The following values of the energy above the bulk and mean nearest-neighbour distance refer to 13 sheets that contain phosphorus and were obtained from PBE+D3(BJ) calculations performed with VASP 6.6.1.

```json
[
  {"crystal": "Zn2PBr", "form": "2 layers", "energy above the bulk (J/m²)": 0.32, "mean nearest-neighbour distance (Å)": 2.364},
  {"crystal": "Hg2PBr", "form": "3 layers", "energy above the bulk (J/m²)": 0.34, "mean nearest-neighbour distance (Å)": 2.578},
  {"crystal": "WPBr", "form": "2 layers", "energy above the bulk (J/m²)": 1.19, "mean nearest-neighbour distance (Å)": 2.503},
  {"crystal": "CaNiPI", "form": "single layer", "energy above the bulk (J/m²)": 0.39, "mean nearest-neighbour distance (Å)": 2.627},
  {"crystal": "HfPbPN", "form": "2 layers", "energy above the bulk (J/m²)": 0.73, "mean nearest-neighbour distance (Å)": 2.432},
  {"crystal": "MoPI", "form": "5 layers", "energy above the bulk (J/m²)": 1.32, "mean nearest-neighbour distance (Å)": 2.550},
  {"crystal": "TiPI", "form": "2 layers", "energy above the bulk (J/m²)": 0.65, "mean nearest-neighbour distance (Å)": 2.563},
  {"crystal": "TaPC2", "form": "single layer", "energy above the bulk (J/m²)": 0.47, "mean nearest-neighbour distance (Å)": 1.949},
  {"crystal": "GaAsP2", "form": "2 layers", "energy above the bulk (J/m²)": 0.99, "mean nearest-neighbour distance (Å)": 2.344},
  {"crystal": "PtPI", "form": "2 layers", "energy above the bulk (J/m²)": 0.81, "mean nearest-neighbour distance (Å)": 2.551},
  {"crystal": "ScAgP2S6", "form": "single layer", "energy above the bulk (J/m²)": 0.33, "mean nearest-neighbour distance (Å)": 2.164},
  {"crystal": "ScNbP2Br2", "form": "2 layers", "energy above the bulk (J/m²)": 0.43, "mean nearest-neighbour distance (Å)": 2.510},
  {"crystal": "Hg2PI", "form": "2 layers", "energy above the bulk (J/m²)": 0.31, "mean nearest-neighbour distance (Å)": 2.615}
]
```

At the upper end of the mean nearest-neighbour distance values stands CaNiPI, with 2.627 Å. At the lower end stands TaPC2, with 1.949 Å. For this set of crystals, knowing the mean nearest-neighbour distance gives little indication of the energy above the bulk. With almost equal mean nearest-neighbour distance, namely 2.550 Å for MoPI and 2.563 Å for TiPI, the two crystals nevertheless show a clear difference in energy above the bulk: 1.32 J/m² and 0.65 J/m².